Summary of computed surface energy, mean nearest-neighbour distance and band gap for films that contain strontium

For 7 films that contain strontium, the surface energy, mean nearest-neighbour distance and band gap were calculated with r2SCAN using the unnamed plane-wave code. The results are given in the table below.

```
crystal           crystal structure    film  surface energy (J/m²)  mean nearest-neighbour distance (Å)  band gap (eV)
SrNiO3(10-10)                P6_3mc  18.5 Å                   0.72                                 2.01            1.6
BaSrCa2Sb2O(100)               I4mm   7.2 Å                   0.99                                 2.77            0.0
Sr2As(100)                   I4/mmm   4.8 Å                   0.31                                 3.12            0.0
Sr2Ca2BiSbO(100)               I4mm  11.9 Å                   0.98                                 2.74            0.0
SrBi2O6(11-20)                P-31m   5.6 Å                   0.99                                 2.08            1.4
SrZnAu5(100)                  I-4m2   7.1 Å                   0.87                                 2.76            0.0
SrSnS3(010)                    Pnma   3.9 Å                   0.24                                 2.49            3.0
```

In most cases, a larger mean nearest-neighbour distance was accompanied by a smaller band gap. An exception was SrSnS3(010), whose mean nearest-neighbour distance of 2.49 Å exceeded the 2.01 Å of SrNiO3(10-10), while its band gap of 3.0 eV was larger than the 1.6 eV of SrNiO3(10-10). The mean nearest-neighbour distance ranged from 2.01 Å for SrNiO3(10-10) to 3.12 Å for Sr2As(100).